# Table of net spin moment per atom and volume per atom: crystals of space group Pmm2

Calculated with PBEsol in VASP 6.6.1: net spin moment per atom and volume per atom of 13 crystals of space group Pmm2.

| crystal | net moment per atom (μB) | volume per atom (Å³) |
|---|---|---|
| V2AuBiO6 | 0.1 | 12.868 |
| CsTiSeO | 0.2 | 26.149 |
| Fe4Co3Ni | 1.9 | 10.808 |
| Co3Ni2Pt3 | 1.0 | 12.300 |
| MnNiAs | 0.7 | 12.628 |
| MnCoNi3Pt3 | 1.0 | 12.557 |
| Ba2TiRuO6 | 0.0 | 12.593 |
| CoAg3 | 0.4 | 15.223 |
| La4Mn3RuSi4 | 0.5 | 19.978 |
| VCuSeO | 0.4 | 14.428 |
| Co7PtSi4 | 0.1 | 10.952 |
| Zr2HfMoO8 | 0.2 | 10.604 |
| Fe2Co2Ni3Pd | 1.4 | 11.184 |

The volume per atom ranges from 10.604 Å³ for Zr2HfMoO8 to 26.149 Å³ for CsTiSeO. Sorting by net spin moment per atom does not bring out any clear order in volume per atom.